Crystals that contain barium: minimum direct gaps

Using VASP and the TPSS method, we computed the minimum direct gaps for 13 crystals that contain barium, and the table gathers them in one place. Before these calculations, each structure was relaxed with another method, PBEsol. The mean atomic mass in the table is not a result of the calculations. It follows directly from the chemical formula.

```
crystal,mean atomic mass (u),minimum direct gap (eV)
BaNi2As2O8 (R-3),41.0,2.241
BaSrHf2O6 (P4/mmm),67.8,4.053
Ba2GeTe3 (P-3m1),121.7,0.640
Ba2LaTaO6 (C2/m),69.1,3.897
BaZrB2O6 (R-3),34.6,4.554
Ba2TaBiO6 (R-3),76.1,2.588
BaSO3 (P2_1/m),43.5,4.590
BaCl2 (P-62m),69.4,4.743
Ba2InSbSe5 (Cmc2_1),100.7,1.362
BaSe (rock salt),108.2,2.156
BaSrZr2O6 (I-42m),50.3,3.724
Ba3Zr2O7 (I4/mmm),58.9,3.415
BaLi2MgP2O8 (P-3m1),26.1,5.258
```

The minimum direct gap ranges from 0.640 eV for Ba2GeTe3 up to 5.258 eV for BaLi2MgP2O8. On the whole, the minimum direct gap and the mean atomic mass move in opposite directions: where the minimum direct gap is larger, the mean atomic mass is usually lower. One exception is BaCl2. Its minimum direct gap of 4.743 eV is larger than the 2.241 eV of BaNi2As2O8, but its mean atomic mass, at 69.4 u, is higher than that of BaNi2As2O8, at 41.0 u. The 9 crystals that contain oxygen have a mean minimum direct gap of 3.813 eV, while the rest average 2.225 eV.